**Formation energies, calculated for crystals that contain copper**

The table gives formation energies for 8 crystals that contain copper, calculated with PBE+D3(BJ) in GPAW 26.7.0. The mean atomic masses are fixed by the formulas and were not calculated.

```
crystal             mean atomic mass (u)  formation energy (eV/atom)
ZnCu2GeTe4 (I-42m)                    97                       -0.11
Cu2Sb2Te5 (P-3m1)                    112                       -0.03
In8CuAg3 (C222)                      109                       -0.03
Cu2BiSbS4 (P2_1/m)                    73                       -0.35
YCuCl4 (P2/m)                         49                       -1.70
InCuSn (I4mm)                         99                        0.09
Cu2WSe2S2 (Fmm2)                      76                       -0.35
Sc2CuSeS3 (P-6m2)                     47                       -1.34
```

The formation energy is highest for InCuSn and lowest for YCuCl4. Formation energy and mean atomic mass tend to rise together in this table. An exception is InCuSn. Its formation energy, 0.09 eV/atom, is higher than that of Cu2Sb2Te5, -0.03 eV/atom, but its mean atomic mass, 99 u, is lower than the 112 u of Cu2Sb2Te5.